## Mean nearest-neighbour distance, effective electron mass, formation energy and effective hole mass in a set of crystals that contain oxygen

The table below lists mean nearest-neighbour distance, effective electron mass, formation energy and effective hole mass for 7 crystals that contain oxygen, all calculated with r2SCAN in VASP.

| crystal | structure | mean nearest-neighbour distance (Å) | electron mass (mₑ) | formation energy (eV/atom) | hole mass (mₑ) |
|---|---|---|---|---|---|
| MgTiO3 | R3m | 1.87 | 0.47 | -2.930 | 1.5 |
| Li4SO | P-43m | 1.85 | 0.46 | -1.466 | 1.7 |
| ZrTiSn2O6 | Fm-3m | 2.15 | 0.26 | -2.460 | 0.4 |
| HfSnO4 | P4/mmm | 2.19 | 0.26 | -2.704 | 0.9 |
| KAg2AsO4 | I-42m | 2.01 | 0.32 | -1.171 | 1.1 |
| HfSnPb2O6 | Pmm2 | 2.11 | 0.35 | -2.241 | 0.9 |
| Na2CaSiO4 | I-42m | 1.89 | 0.47 | -2.673 | 4.0 |

The highest formation energy in the table belongs to KAg2AsO4 at -1.171 eV/atom, and the lowest to MgTiO3 at -2.930 eV/atom. For these crystals, knowing the formation energy tells you little about the effective electron mass. HfSnO4 and Na2CaSiO4 have nearly the same formation energy (-2.704 eV/atom and -2.673 eV/atom), yet their effective electron mass differs clearly, 0.26 mₑ against 0.47 mₑ.